Values of volume per atom, formation energy and bulk modulus for a set of crystals of three elements

For 9 crystals of three elements, I calculated the volume per atom, formation energy and bulk modulus with SOGGA11 in VASP, and the results are in the table below. Unlike the other columns, the mean atomic mass is simply worked out from the formula.

```
crystal,structure,volume per atom (Å³),formation energy (eV/atom),bulk modulus (GPa),mean atomic mass (u)
Ca2AuP,Heusler,23.89,-0.89,47,77.0
Sr2AuP,Heusler,28.17,-0.83,37,100.8
Mg3BN3,P4/mmm,10.67,-0.69,116,18.0
B3PN2,Imm2,7.53,-0.50,284,15.2
RuSbO3,R3c,11.20,-0.48,169,54.2
Co2Si3Ge,Pn-3m,13.71,-0.33,134,45.8
Co2SiGe3,Pn-3m,14.93,-0.26,125,60.6
ZnSnAs2,I-42d,25.48,-0.13,62,83.5
ZnGeAs2,I-42d,22.66,-0.08,70,72.0
```

As far as this table goes, knowing the formation energy tells you little about the bulk modulus. In terms of formation energy, the range runs from -0.89 eV/atom for Ca2AuP up to -0.08 eV/atom for ZnGeAs2.